Crystals with the rock-salt structure: calculated lattice parameter a and elastic constant C12

We calculated the lattice parameter a and elastic constant C12 of 8 crystals with the rock-salt structure at the PBEsol level with GPAW 26.7.0. The values are listed in the table below.

| crystal | a (Å) | C12 (GPa) |
|---|---|---|
| LaSe | 6.02 | 19.12 |
| YSe | 5.68 | 22.14 |
| AuBr | 5.66 | 69.65 |
| ScSe | 5.39 | 25.29 |
| YN | 4.85 | 81.98 |
| NbC | 4.44 | 122.00 |
| MgO | 4.22 | 90.05 |
| CoO | 4.18 | 152.19 |

The elastic constant C12 and the lattice parameter a are inversely correlated in this set: a higher elastic constant C12 is mostly accompanied by a smaller lattice parameter a. AuBr and ScSe depart from this trend: AuBr has the higher elastic constant C12 (69.65 GPa against 25.29 GPa), yet its lattice parameter a is larger (5.66 Å against 5.39 Å). The values ScSe 5.39 Å, YSe 5.68 Å, LaSe 6.02 Å show a monotonic increase in the lattice parameter a as the varying element descends its group. Across the table, the lattice parameter a is largest for LaSe (6.02 Å) and smallest for CoO (4.18 Å).